Table of mean nearest-neighbour distance and effective electron mass for crystals that contain selenium

The table covers 9 crystals that contain selenium. Its columns give the mean nearest-neighbour distance and effective electron mass. Every value comes from a calculation with optB88-vdW in CP2K.

| crystal | structure | mean nearest-neighbour distance (Å) | electron mass (mₑ) |
|---|---|---|---|
| Nb2Pd3Se8 | Pbam | 2.518 | 0.62 |
| PtSn3Se3S5 | Pm | 2.581 | 0.54 |
| HfSe2 | CdI2 type | 2.688 | 0.46 |
| WSe3 | P4/ncc | 2.375 | 0.41 |
| Ge3SnSe2S2 | Pm | 2.536 | 0.38 |
| Ge2Sn2TeSe2S | Pm | 2.688 | 0.30 |
| Pb4TeSe2S | Pm | 2.968 | 0.29 |
| NaInSe2 | R-3m | 2.873 | 0.10 |
| CdSe | wurtzite | 2.689 | 0.05 |

The mean nearest-neighbour distance ranges from 2.375 Å for WSe3 to 2.968 Å for Pb4TeSe2S. The effective electron mass tends to fall as the mean nearest-neighbour distance rises. It is mostly smaller where the mean nearest-neighbour distance is larger. PtSn3Se3S5 and WSe3 break the tendency. With 2.581 Å, the mean nearest-neighbour distance of PtSn3Se3S5 is larger than the 2.375 Å of WSe3. Its effective electron mass, 0.54 mₑ, is larger than the 0.41 mₑ of WSe3. Compare HfSe2 and CdSe. Their mean nearest-neighbour distance is close, at 2.688 Å and 2.689 Å. Their effective electron mass is far apart, at 0.46 mₑ and 0.05 mₑ.